### Computed volume per atom, density and effective hole mass for crystals that contain arsenic

Here we look at 7 crystals that contain arsenic. For each one, r2SCAN calculations in VASP 6.6.1 gave the volume per atom, density and effective hole mass shown in the table.

```
crystal	volume per atom (Å³)	density (g/cm³)	hole mass (mₑ)
Al2GaAs2P (P3m1)	22.0	3.830	0.22
B3As2P (Imm2)	13.0	4.547	0.24
BaLiAs (P-6m2)	27.4	4.430	0.24
CaMgAsBr (Pmm2)	32.5	2.801	1.80
AlGa5In2As8 (Cm)	24.1	5.183	0.12
Cd4SiGe3As4P4 (P1)	23.5	4.943	0.15
In3As2P (C222)	27.5	5.278	0.07
```

Where the density is higher, the effective hole mass is usually smaller. An exception is B3As2P: its density is higher than that of Al2GaAs2P (4.547 g/cm³ against 3.830 g/cm³), yet its effective hole mass is larger (0.24 mₑ against 0.22 mₑ). Among these crystals, In3As2P has the smallest effective hole mass (0.07 mₑ) and CaMgAsBr the largest (1.80 mₑ).